# Crystals that contain aluminium: calculated effective electron mass, minimum optical phonon frequency and minimum direct gap

We calculate the effective electron mass, minimum optical phonon frequency and minimum direct gap of 13 crystals that contain aluminium with PBEsol, using the unnamed code, and collect the results in the table below. The mean atomic mass is not a result of the calculations. It follows directly from the formula.

```json
[
  {"crystal": "ScAlO3", "structure": "R-3c", "electron mass (mₑ)": 2.1, "min. optical phonon at Γ (cm⁻¹)": -204.25, "mean atomic mass (u)": 24.0, "minimum direct gap (eV)": 3.999},
  {"crystal": "SrZrAl2O6", "structure": "R32", "electron mass (mₑ)": 1.8, "min. optical phonon at Γ (cm⁻¹)": -220.02, "mean atomic mass (u)": 32.9, "minimum direct gap (eV)": 3.595},
  {"crystal": "CaZrAl2O6", "structure": "R32", "electron mass (mₑ)": 1.7, "min. optical phonon at Γ (cm⁻¹)": -197.03, "mean atomic mass (u)": 28.1, "minimum direct gap (eV)": 3.743},
  {"crystal": "Sc2AlGaN4", "structure": "I-4", "electron mass (mₑ)": 1.7, "min. optical phonon at Γ (cm⁻¹)": 221.44, "mean atomic mass (u)": 30.3, "minimum direct gap (eV)": 2.826},
  {"crystal": "ZrAl2PbO6", "structure": "R32", "electron mass (mₑ)": 1.3, "min. optical phonon at Γ (cm⁻¹)": -230.75, "mean atomic mass (u)": 44.8, "minimum direct gap (eV)": 2.797},
  {"crystal": "BaTiAl2O6", "structure": "R32", "electron mass (mₑ)": 1.0, "min. optical phonon at Γ (cm⁻¹)": -322.28, "mean atomic mass (u)": 33.5, "minimum direct gap (eV)": 1.688},
  {"crystal": "La2ScAlO6", "structure": "C2/m", "electron mass (mₑ)": 0.9, "min. optical phonon at Γ (cm⁻¹)": 83.88, "mean atomic mass (u)": 44.6, "minimum direct gap (eV)": 4.062},
  {"crystal": "Y2ScAlO6", "structure": "C2/m", "electron mass (mₑ)": 0.9, "min. optical phonon at Γ (cm⁻¹)": 34.49, "mean atomic mass (u)": 34.6, "minimum direct gap (eV)": 4.246},
  {"crystal": "Lu2ScAlO6", "structure": "C2/m", "electron mass (mₑ)": 0.5, "min. optical phonon at Γ (cm⁻¹)": -69.02, "mean atomic mass (u)": 51.8, "minimum direct gap (eV)": 3.849},
  {"crystal": "BaHfAl2O6", "structure": "R32", "electron mass (mₑ)": 0.5, "min. optical phonon at Γ (cm⁻¹)": -238.53, "mean atomic mass (u)": 46.6, "minimum direct gap (eV)": 3.249},
  {"crystal": "ScAlGa2O6", "structure": "C2/m", "electron mass (mₑ)": 0.3, "min. optical phonon at Γ (cm⁻¹)": -95.20, "mean atomic mass (u)": 30.7, "minimum direct gap (eV)": 1.810},
  {"crystal": "Al4AsP3", "structure": "R3m", "electron mass (mₑ)": 0.3, "min. optical phonon at Γ (cm⁻¹)": 67.38, "mean atomic mass (u)": 34.5, "minimum direct gap (eV)": 2.126},
  {"crystal": "GaAlAs2", "structure": "P3m1", "electron mass (mₑ)": 0.1, "min. optical phonon at Γ (cm⁻¹)": 39.66, "mean atomic mass (u)": 61.6, "minimum direct gap (eV)": 0.813}
]
```

The mean atomic mass and the effective electron mass mostly move in opposite directions: where the mean atomic mass is higher, the effective electron mass is usually smaller. Compare ZrAl2PbO6 and ScAlGa2O6: the mean atomic mass is 44.8 u for ZrAl2PbO6 and 30.7 u for ScAlGa2O6, while the effective electron mass is 1.3 mₑ and 0.3 mₑ. So ZrAl2PbO6 has the higher mean atomic mass but a larger effective electron mass. Sc2AlGaN4 and ScAlGa2O6 have nearly the same mean atomic mass (30.3 u and 30.7 u) but clearly different effective electron masses: 1.7 mₑ and 0.3 mₑ. The table reports imaginary phonon frequencies with a minus sign. When a mode has an imaginary frequency, the structure is not stable as given.